The table lists the outward shift of the neighbours, maximum shift of a host atom and defect formation energy of 7 oxygen vacancies, calculated with PBEsol in VASP.

| crystal | crystal structure | defect | mean outward shift of neighbours (Å) | max. shift of a host atom (Å) | defect formation energy (eV) |
|---|---|---|---|---|---|
| ZrTiPb2O6 | Pmm2 | O vacancy (next to 1 Zr), cell of 29 atoms | 0.3 | 0.6 | 5.024 |
| BaSrTi2O6 | P4mm | O vacancy (site 3 of 4), cell of 29 atoms | 0.1 | 0.2 | 5.337 |
| Sr2TiTaO6 | P4/mmm | O vacancy (next to 2 Ti), cell of 29 atoms | 0.0 | 0.1 | 6.418 |
| BaPbO3 | Imma | O vacancy (4-fold site), cell of 29 atoms | 0.0 | 0.5 | 1.634 |
| ScAlMgO4 | R3m | O vacancy (next to 1 Mg and 3 Sc), cell of 27 atoms | 0.0 | 0.2 | 6.595 |
| MgZnO2 | Ima2 | O vacancy (next to 2 Mg and 2 Zn), cell of 31 atoms | -0.1 | 0.3 | 4.809 |
| Li2MnSiO4 | I-42m | O vacancy (site 2 of 2), cell of 31 atoms | -0.1 | 0.2 | 5.668 |

The defect formation energy ranges from 1.634 eV for the O vacancy in BaPbO3 to 6.595 eV for the O vacancy in ScAlMgO4. The table shows a tendency for the maximum shift of a host atom to decrease as the defect formation energy increases. Counter to this tendency, the maximum shift of a host atom of the O vacancy in ZrTiPb2O6 (0.6 Å) is larger than that of the O vacancy in BaPbO3 (0.5 Å), even though the defect formation energy of the O vacancy in ZrTiPb2O6 is higher (5.024 eV vs 1.634 eV).

All defects carry no charge. Their energies assume that atoms are exchanged with the pure elements.